**Computed volume per atom, elastic constant C44 and longitudinal speed of sound of crystals of space group P4/mmm**

Using CP2K at the PBE level, we obtain the volume per atom, elastic constant C44 and longitudinal speed of sound of 15 crystals of space group P4/mmm, listed in the table. We do not establish here that all of these crystals can be made. Some of them exist only on paper.

```
crystal,volume per atom (Å³),C44 (GPa),longitudinal speed of sound (km/s)
ZrTiN2,11.093,136.92,8.70
KNaTa2O6,12.602,88.71,7.15
HfTiN2,10.727,139.27,7.07
HfNbN2,11.251,101.23,6.56
Ta2SiC,14.037,82.21,5.61
ZrHfPb2O6,14.517,72.28,5.53
LaSc2S4Cl,28.855,7.44,5.26
Al2CuIr,13.553,108.36,5.24
Ge2SeS,21.579,33.64,5.02
LaSc2S4Br,29.720,6.78,4.95
LaSc2S4I,30.966,6.17,4.68
YPbPS,24.632,26.70,4.58
SnPb3S4,27.076,19.42,3.70
LaIn2Sn,28.043,26.75,3.40
LaSnPb2,30.368,25.56,2.85
```

ZrTiN2 has the highest longitudinal speed of sound in the table (8.70 km/s), and LaSnPb2 has the lowest longitudinal speed of sound (2.85 km/s). In most cases a higher longitudinal speed of sound comes with a smaller volume per atom.

A case that does not fit is the comparison of LaSc2S4Cl (longitudinal speed of sound 5.26 km/s, volume per atom 28.855 Å³) with YPbPS (longitudinal speed of sound 4.58 km/s, volume per atom 24.632 Å³), where the higher longitudinal speed of sound is accompanied by a larger volume per atom. Ge2SeS and LaSc2S4Br have nearly the same longitudinal speed of sound (5.02 km/s and 4.95 km/s), but clearly different values of the volume per atom (21.579 Å³ and 29.720 Å³).